Using SIESTA with vdW-DF-cx, the net spin moments per atom were calculated for 15 crystals that contain iron, and the results are collected in the table below. A separate method, PBE, was used to relax the crystal structures before these calculations were made. It should be said that the mean atomic mass is taken from the formula and not from the calculations.

<table>
<tr><th>crystal</th><th>mean atomic mass (u)</th><th>net moment per atom (μB)</th></tr>
<tr><td>MnFe2Ni8Pt (P4mm)</td><td>69.27</td><td>1.196</td></tr>
<tr><td>CaFeSO (Cmc2_1)</td><td>36.00</td><td>0.000</td></tr>
<tr><td>MnFe2Ni9 (Cmmm)</td><td>57.91</td><td>1.215</td></tr>
<tr><td>FeNiC2O6 (R-3)</td><td>23.46</td><td>0.221</td></tr>
<tr><td>ScFe3O6 (R3)</td><td>30.85</td><td>0.500</td></tr>
<tr><td>MnFeCo (I4mm)</td><td>56.57</td><td>0.000</td></tr>
<tr><td>ZnFeSeS (Cm)</td><td>58.06</td><td>0.000</td></tr>
<tr><td>Cr2FeS4 (spinel)</td><td>41.15</td><td>0.286</td></tr>
<tr><td>TiFe3O6 (R3)</td><td>31.14</td><td>0.402</td></tr>
<tr><td>Cr4FeCuS8 (F-43m)</td><td>41.70</td><td>1.059</td></tr>
<tr><td>MnFeNi (I4mm)</td><td>56.49</td><td>0.000</td></tr>
<tr><td>Fe3O4 (Fd-3m)</td><td>33.08</td><td>1.853</td></tr>
<tr><td>Tl2FePb2O6 (I4/mmm)</td><td>88.64</td><td>0.316</td></tr>
<tr><td>Fe8Co7Ni (P4/mmm)</td><td>57.37</td><td>2.230</td></tr>
<tr><td>BaFeSbF (P4/nmm)</td><td>83.48</td><td>0.000</td></tr>
</table>

Knowing the net spin moment per atom of a crystal here does not say much about its mean atomic mass.